# The mean nearest-neighbour distance, formation energy and band gap of crystals that contain oxygen

Below you will find 10 crystals that contain oxygen. Their mean nearest-neighbour distance, formation energy and band gap were calculated with optPBE-vdW, and VASP 6.6.1 was the program used.

```
crystal	mean nearest-neighbour distance (Å)	formation energy (eV/atom)	band gap (eV)
NbAlO4 (P2_12_12)	1.9335	-3.02	2.27
CdTiO3 (I4/mcm)	2.0504	-2.42	1.70
MgGeO3 (R-3)	1.9207	-2.34	3.68
BaO2 (I4/mmm)	1.9159	-2.18	2.53
SrCuO2 (P4/mmm)	2.1491	-1.95	0.00
Ba3SrCu4O8 (Cm)	2.0823	-1.89	0.00
SrAuO2 (P4/mmm)	2.2912	-1.64	0.00
MnCdO3 (I4/mcm)	2.0082	-1.55	0.00
InAgO2 (R-3m)	2.1344	-1.21	0.27
H2C6S2I2O (P-1)	1.4382	-0.02	0.00
```

One trend stands out: when the formation energy is higher, the band gap is in most cases smaller. Looking closely, InAgO2 and SrCuO2 do not fit the pattern. The formation energy is -1.21 eV/atom for InAgO2 and -1.95 eV/atom for SrCuO2, while the band gap is 0.27 eV for InAgO2 and 0.00 eV for SrCuO2, so the band gap of InAgO2 is larger.

Another counterexample comes from MgGeO3 and NbAlO4. If you look at the formation energy, MgGeO3 has the higher value (-2.34 eV/atom against -3.02 eV/atom). Now look at the band gap. Here MgGeO3 has 3.68 eV and NbAlO4 has 2.27 eV, so the band gap of MgGeO3 is larger than that of NbAlO4. If we average separately, the 3 crystals that contain strontium reach a mean band gap of 0.00 eV, and the rest reach 1.49 eV.